### Calculated distance to the site's neighbours and change in volume per atom: point defects in crystals that contain tellurium

Calculations with PBEsol in GPAW gave distance to the site's neighbours and change in volume per atom for 11 point defects in crystals that contain tellurium. The table collects the results.

```
crystal     crystal structure                                              defect  mean distance to neighbours (Å)  change in volume (%)
LiScTe4                P2_1/c                           P-doped, cell of 24 atoms                             2.59                 -2.51
Cu5Sn2Te7                  C2                                              20% In                             2.82                  7.67
CdPbTeSe                  R3m                           P-doped, cell of 28 atoms                             2.81                 -1.44
Ge6TeSe2S3               P3m1                                            16.7% Al                             2.69                 -1.43
GeTe                      R3m  6.25% Au, −1.6% biaxial strain in the (0001) plane                             2.92                 -1.09
BeTe                 wurtzite                                            5.56% Bi                             2.47                  0.16
Cd3Te2Se                 Imm2                                              25% Sb                             2.75                 -0.68
Sn4Te3Se                 C2/m                                            12.5% Al                             2.87                 -3.12
KMo3Te3                P6_3/m                                             16.7% W                             2.76                  0.20
CdHgTeSe                  R3m                          In-doped, cell of 28 atoms                             2.75                  1.15
BaTeSe                     Cc                                            12.5% Cl                             3.04                 -2.03
```

No clear link between the change in volume per atom and the distance to the site's neighbours appears in these data. The change in volume per atom is largest for Cu5Sn2Te7 with 20% In (7.67 %). It is smallest for Sn4Te3Se with 12.5% Al (-3.12 %).